The following table reports the electron affinity, ionisation energy and band gap of 8 films with (100) faces. All values were computed at the optB88-vdW level with CP2K. These calculations were performed on structures relaxed earlier with r2SCAN.

```
crystal	crystal structure	film	electron affinity (eV)	ionisation energy (eV)	band gap (eV)
HfTiO4(100)	I-4m2	3.9 Å	3.8	7.498	3.687
HfO2(100)	P4_2/nmc	7.1 Å	2.5	6.375	3.900
RhP2(100)	P2_1/c	15.8 Å	5.3	5.429	0.148
Ga5AsP3N(100)	Imm2	3.8 Å	4.6	5.203	0.571
AlGa2SbAs2(100)	I-4m2	4.1 Å	4.0	5.017	1.059
GaIn4Sb5(100)	I-4m2	9.3 Å	4.2	4.698	0.492
ZrS2(100)	Pca2_1	9.6 Å	3.4	4.588	1.228
Sc5InN6(100)	C2/m	9.6 Å	3.1	3.775	0.685
```

The data indicate an inverse tendency: where the band gap is larger, the electron affinity is mostly smaller. One departure from the trend involves HfTiO4(100) and Sc5InN6(100): HfTiO4(100) has the larger band gap of the two (3.687 eV versus 0.685 eV) but the larger electron affinity (3.8 eV versus 3.1 eV). The band gap is largest for HfO2(100) (3.900 eV) and smallest for RhP2(100) (0.148 eV).